Computed minimum optical phonon frequency, mean nearest-neighbour distance, maximum zone-centre phonon frequency without LO shift and formation energy for crystals of space group P3m1

Using LDA in SIESTA, we calculated the minimum optical phonon frequency, mean nearest-neighbour distance, maximum zone-centre phonon frequency without LO shift and formation energy of 8 crystals of space group P3m1, and the results are listed below.

```
crystal    min. optical phonon at Γ (cm⁻¹)  mean nearest-neighbour distance (Å)  max. phonon at Γ, no LO shift (cm⁻¹)  formation energy (eV/atom)
ZnCd2SeS2                            35.37                                2.423                                317.87                     -0.6767
Sn3TeSeS                             49.81                                2.954                                199.92                     -0.4785
ZnCdHgTe3                            22.41                                2.681                                204.16                     -0.1718
LiInTe2                              24.04                                2.689                                392.23                     -0.5220
Zn2BiBr                              22.04                                2.660                                201.84                      0.0108
Zn3SeS2                              52.46                                2.310                                349.94                     -0.7690
InCuSe2                              32.73                                2.433                                235.35                     -0.2762
ZnCdSe2                              34.59                                2.483                                225.16                     -0.5234
```

At the top end of the formation energy range sits Zn2BiBr with 0.0108 eV/atom, and at the bottom end sits Zn3SeS2 with -0.7690 eV/atom. There is a general tendency for the formation energy to be lower in crystals whose minimum optical phonon frequency is higher. Exceptions exist. Take Sn3TeSeS: its minimum optical phonon frequency, 49.81 cm⁻¹, is higher than that of ZnCdSe2, 34.59 cm⁻¹. Yet its formation energy, -0.4785 eV/atom, is higher than that of ZnCdSe2, -0.5234 eV/atom. The 3 crystals that contain sulfur have a mean formation energy of -0.6414 eV/atom. The rest average -0.2965 eV/atom.